Here are 9 crystals that contain germanium together with their minimum direct gaps. These values are calculated, not measured: the method is WC, and the program is ABINIT 10.8.3. A relaxation with PBEsol provided the crystal structures for these calculations. One column is different: the mean atomic mass is simply taken from the formula of each crystal.

```
crystal           minimum direct gap (eV)  mean atomic mass (u)
TlGeI2Br (Cm)                         0.9                   122
ZnGeBi2O6 (R3)                        3.2                    65
Ge3N4 (P6_3/m)                        2.1                    39
HfSi2GeO8 (Imm2)                      2.7                    36
GeO2 (P3_221)                         3.4                    35
Si2GeSnO8 (Imm2)                      2.5                    31
ZrSi2GeO8 (Imm2)                      2.6                    29
SiGeO4 (Cmmm)                         3.0                    27
Si8GeSnC10 (Pm)                       1.0                    27
```

The minimum direct gap and the mean atomic mass do not seem to follow each other here in any clear way. Of all the crystals listed, GeO2 has the largest minimum direct gap, 3.4 eV, while TlGeI2Br has the smallest, 0.9 eV.